Layer spacing and band gap of sheets that contain platinum

For 11 sheets that contain platinum, the layer spacing and band gap were calculated with PBE+D3(BJ) in the unnamed plane-wave code and are given in the table.

\begin{tabular}{lrrr}
\hline
crystal & form & layer spacing (Å) & band gap (eV) \\
\hline
PtSe2 & 4 layers & 4.881 & 0.0 \\
TiPtTe2Se2 & 2 layers & 11.187 & 0.0 \\
PtTeSe & 3 layers & 4.966 & 0.0 \\
Pt2TeSe3 & 2 layers & 9.803 & 0.0 \\
Pt4Se7S & 2 layers & 4.974 & 0.3 \\
PtSnSe4 & 3 layers & 5.525 & 0.4 \\
Pt3Se4S2 & 2 layers & 4.961 & 0.4 \\
TiPtSnSe6 & 2 layers & 5.810 & 0.5 \\
Hf4PtSe2S8 & 2 layers & 5.864 & 0.7 \\
PtS2 & 2 layers & 4.780 & 0.8 \\
PtSn2Se2S4 & 2 layers & 5.656 & 1.0 \\
\hline
\end{tabular}

The values of layer spacing span from 11.187 Å for TiPtTe2Se2 down to 4.780 Å for PtS2. No clear trend links the layer spacing to the band gap here. The mean layer spacing is 8.652 Å for the 3 crystals that contain tellurium and 5.306 Å for the others.